I ran PET-OMat-S calculations in UPET 0.3.1 for 10 crystals that contain vanadium. The table gives their maximum zone-centre phonon frequency without LO shift, shear modulus and longitudinal speed of sound.

```
crystal    structure  max. phonon at Γ, no LO shift (cm⁻¹)  shear modulus (GPa)  longitudinal speed of sound (km/s)
V2AlC            R3m                                698.09                  124                                 8.3
Li2VGaO4        C2/m                                574.62                   65                                 6.9
V2PSe          P-6m2                                363.56                   92                                 6.5
ZrVSiC           R3m                                603.54                   48                                 6.3
VMo3           Fm-3m                                260.44                   92                                 6.2
TaVN2           P3m1                                562.42                   34                                 5.5
VIrSi          P-62m                                434.38                   84                                 5.4
Ta2NbVSi2       P3m1                                419.32                   36                                 4.7
V3Mn3Sn2       P-6m2                                300.12                   53                                 4.7
VInSnC          P3m1                                806.40                   14                                 3.6
```

The longitudinal speed of sound ranges from 3.6 km/s for VInSnC to 8.3 km/s for V2AlC. Crystals with a higher longitudinal speed of sound mostly have a higher shear modulus as well. It is a tendency, not a strict rule. ZrVSiC is one case that doesn't fit. Its longitudinal speed of sound of 6.3 km/s is higher than the 5.4 km/s of VIrSi. Its shear modulus of 48 GPa is lower than the 84 GPa of VIrSi. With 5.5 km/s and 5.4 km/s, TaVN2 and VIrSi are close in longitudinal speed of sound. In shear modulus they are not, at 34 GPa against 84 GPa.